Below are 13 crystals that contain selenium. Their maximum atomic spin moment and density of states near the Fermi level were computed at the r2SCAN level with VASP 6.6.1. The crystal structures were relaxed beforehand with PBEsol.

\begin{tabular}{lrrr}
\hline
crystal & structure & max. spin moment of an atom (μB) & DOS within 0.2 eV of the Fermi level (states/eV per atom) \\
\hline
Fe4Te3Se & P-6m2 & 2.6 & 0.8 \\
FePb2TeSe2 & P3m1 & 3.4 & 0.5 \\
FeHSe2 & Cmcm & 1.5 & 0.4 \\
Mn2PdSe2S & P3m1 & 4.2 & 0.2 \\
NbVSe5 & Cm & 1.2 & 0.3 \\
VSeO & Cmmm & 1.5 & 0.3 \\
V3Te2Se & P-6m2 & 2.5 & 0.7 \\
ZrHfVSe6 & P3m1 & 2.0 & 0.3 \\
CrPb2TeSe2 & P3m1 & 3.4 & 0.3 \\
NbVSe4 & Cmmm & 1.5 & 0.5 \\
LiFeSe2 & I4\_1/amd & 3.0 & 0.4 \\
CoCu2SnSe4 & I-42m & 2.2 & 0.2 \\
FeSe3C & R-3c & 2.0 & 0.3 \\
\hline
\end{tabular}

Does the maximum atomic spin moment follow the density of states near the Fermi level? For these crystals, no clear pattern emerges. Split the table into two groups. The 5 crystals that contain vanadium have a mean maximum atomic spin moment of 1.7 μB. The others have a mean of 2.8 μB. Of all the crystals, Mn2PdSe2S has the largest maximum atomic spin moment, with 4.2 μB. At the other end stands NbVSe5, with 1.2 μB.